# Calculated mean nearest-neighbour distance, band gap and formation energy for crystals of space group P6_3mc

The values of mean nearest-neighbour distance, band gap and formation energy shown here for 8 crystals of space group P6_3mc come from optB88-vdW calculations carried out in SIESTA 5.4.2. No calculation is needed for the mean atomic mass, which is fixed by the chemical formula.

```
crystal   mean nearest-neighbour distance (Å)  mean atomic mass (u)  band gap (eV)  formation energy (eV/atom)
NbSiC2                                  1.979                  36.3            0.0                      0.0596
AlGa2P3                                 2.399                  43.2            1.4                     −0.5170
VAlO4                                   1.722                  23.7            3.3                     −2.7969
Zn2SeS                                  2.402                  60.4            1.4                     −0.8275
AlGa2N3                                 1.941                  34.7            2.3                     −1.0853
AlSbO4                                  1.782                  35.5            2.1                     −1.6739
MoN                                     2.159                  55.0            0.0                     −0.8146
AlGa2As3                                2.498                  65.2            0.3                     −0.4306
```

- The mean nearest-neighbour distance ranges from 1.722 Å for VAlO4 up to 2.498 Å for AlGa2As3.
- There is a general tendency here: where the mean atomic mass is higher, the mean nearest-neighbour distance is usually larger as well.
- Comparing AlSbO4 and AlGa2N3 shows an exception. The mean atomic mass is higher for AlSbO4 (35.5 u) than for AlGa2N3 (34.7 u). The mean nearest-neighbour distance, however, is smaller for AlSbO4 (1.782 Å) than for AlGa2N3 (1.941 Å).
- The series AlGa2N3 1.941 Å, AlGa2P3 2.399 Å, AlGa2As3 2.498 Å changes a single element down a group, and the mean nearest-neighbour distance rises with each step.